### A look at crystals that contain lead through their bulk modulus, transverse speed of sound, longitudinal speed of sound and Young's modulus

Using UPET 0.3.1 and the PET-OMAD-S method, we computed the bulk modulus, transverse speed of sound, longitudinal speed of sound and Young's modulus for 19 crystals that contain lead, and the table gathers them in one place.

| crystal | structure | bulk modulus (GPa) | transverse speed of sound (km/s) | longitudinal speed of sound (km/s) | Young's modulus (GPa) |
|---|---|---|---|---|---|
| Pd3Pb | Cu3Au type | 143 | 1.96 | 3.983 | 136.4 |
| SnPbC2 | P-4m2 | 113 | 2.76 | 4.834 | 163.7 |
| YCu2Pb | Heusler | 81 | 1.70 | 3.507 | 74.0 |
| ZnCu2PbS4 | I-42m | 69 | 2.12 | 4.329 | 65.6 |
| CdPbS2 | R-3m | 68 | 1.91 | 3.803 | 68.6 |
| ZnPbSeS | R3m | 66 | 1.63 | 3.542 | 53.9 |
| LaPdPb2 | P4/mmm | 64 | 1.37 | 2.903 | 55.5 |
| SiPb2C | P-4m2 | 62 | 1.88 | 3.533 | 73.6 |
| GeSn4PbSe6 | C2/m | 54 | 1.98 | 3.655 | 66.6 |
| Pb3SeS2 | Cmmm | 52 | 1.74 | 3.253 | 62.7 |
| Pb8TeSeS6 | R-3m | 51 | 1.79 | 3.273 | 65.1 |
| SnPbPCl | P2/m | 46 | 1.76 | 3.388 | 50.6 |
| Cd2Pb2TeSe2S | Pc | 45 | 1.14 | 2.750 | 27.9 |
| Pb6Te5Se | C2/m | 44 | 1.55 | 2.915 | 52.2 |
| Sn2Pb2P2BrCl | P2/m | 43 | 1.63 | 3.202 | 45.4 |
| MgSn2PbTe4 | Imma | 43 | 1.85 | 3.313 | 58.0 |
| Mg4GePb | P4/mmm | 42 | 2.62 | 4.333 | 72.5 |
| GePbTeSe | R3m | 41 | 1.75 | 3.092 | 57.4 |
| Li2AlPb | P4/mmm | 35 | 1.81 | 3.270 | 47.1 |

The highest longitudinal speed of sound belongs to SnPbC2 (4.834 km/s), while Cd2Pb2TeSe2S has the lowest (2.750 km/s). Crystals with a higher longitudinal speed of sound tend to have a higher transverse speed of sound as well. Compare ZnPbSeS and Li2AlPb: the longitudinal speed of sound is higher for ZnPbSeS (3.542 km/s, against 3.270 km/s), while the transverse speed of sound is lower (1.63 km/s, against 1.81 km/s).